### Table of mean nearest-neighbour distance and density of states near the Fermi level for crystals of space group Amm2

In this exercise we work with 8 crystals of space group Amm2, whose mean nearest-neighbour distance and density of states near the Fermi level were computed at the PBEsol level in VASP.

```
crystal      mean nearest-neighbour distance (Å)  DOS within 0.2 eV of the Fermi level (states/eV per atom)
BaBC7                                       1.62                                                      0.217
Pd3PtRu2Si3                                 2.41                                                      0.547
In2W2PC                                     2.42                                                      0.532
Ge3Sn4C                                     2.43                                                      0.179
In2Ni2CuAg                                  2.52                                                      0.466
Y2Mg3Zn5                                    2.65                                                      0.547
KHf2InSe6                                   2.69                                                      0.221
Hf2Al3Au3                                   2.77                                                      0.461
```

If the crystals are sorted by mean nearest-neighbour distance, the density of states near the Fermi level column does not follow in any clear way. Splitting the table helps. For the 3 crystals that contain carbon, the mean density of states near the Fermi level is 0.309 states/eV per atom, and for the remaining ones it is 0.448 states/eV per atom.